Calculations with rev-vdW-DF2 in VASP give the elastic constant C33, longitudinal speed of sound and transverse speed of sound of the 9 crystals of two elements shown in the table.

| crystal | structure | C33 (GPa) | longitudinal speed of sound (km/s) | transverse speed of sound (km/s) |
|---|---|---|---|---|
| SiSe2 | I-42d | 42.9 | 3.43 | 2.0 |
| As3P | R-3m | 43.0 | 4.32 | 2.6 |
| CdTe | wurtzite | 65.6 | 3.09 | 1.5 |
| CdO | wurtzite | 101.8 | 4.30 | 1.6 |
| AlSb | wurtzite | 107.4 | 4.61 | 2.6 |
| CdSe | NiAs type | 109.9 | 3.45 | 1.3 |
| InN | wurtzite | 213.0 | 5.38 | 2.8 |
| ZnO | P4_2/mnm | 223.2 | 5.62 | 2.5 |
| AlN | wurtzite | 361.9 | 10.59 | 6.2 |

The elastic constant C33 and the longitudinal speed of sound tend to rise together: where the elastic constant C33 is higher, the longitudinal speed of sound is usually higher too. An exception: CdSe has a higher elastic constant C33 than As3P (109.9 GPa and 43.0 GPa), but the longitudinal speed of sound of CdSe, 3.45 km/s, is lower than that of As3P, 4.32 km/s. At one end of the elastic constant C33 range stands AlN with 361.9 GPa. At the other end stands SiSe2 with 42.9 GPa.